# Crystals that contain antimony: volume per atom and minimum direct gap

Below are 10 crystals that contain antimony with their volume per atom and minimum direct gap. Each value was computed in the unnamed code at the rVV10 level.

| crystal | volume per atom (Å³) | minimum direct gap (eV) |
|---|---|---|
| ScBiSb2Te6 (Cm) | 33.966 | 0.57 |
| Sc2GeSb2Te7 (P3m1) | 31.570 | 0.53 |
| ScGeSb3S7 (P3m1) | 23.746 | 0.69 |
| SiSbTe3 (R-3) | 33.288 | 0.26 |
| GeBi2Sb2Te7 (P3m1) | 33.938 | 0.26 |
| Bi3SbTe6 (Cm) | 35.673 | 0.16 |
| YGe2SbTe5 (P3m1) | 31.691 | 0.56 |
| MnSbS3 (R-3) | 21.157 | 0.57 |
| GeSb2Te3Se (R3m) | 31.298 | 0.45 |
| InGe2SbSe5 (P3m1) | 25.664 | 0.58 |

Of all entries, Bi3SbTe6 shows the largest volume per atom, 35.673 Å³. At the other end is MnSbS3, with 21.157 Å³. A larger volume per atom usually goes with a smaller minimum direct gap in this table. Not all pairs follow the trend. ScBiSb2Te6 has a larger volume per atom than GeSb2Te3Se (33.966 Å³ vs. 31.298 Å³). Its minimum direct gap is larger, though: 0.57 eV vs. 0.45 eV. Mean volume per atom: 33.061 Å³ for the 7 crystals that contain tellurium, 23.522 Å³ for the others.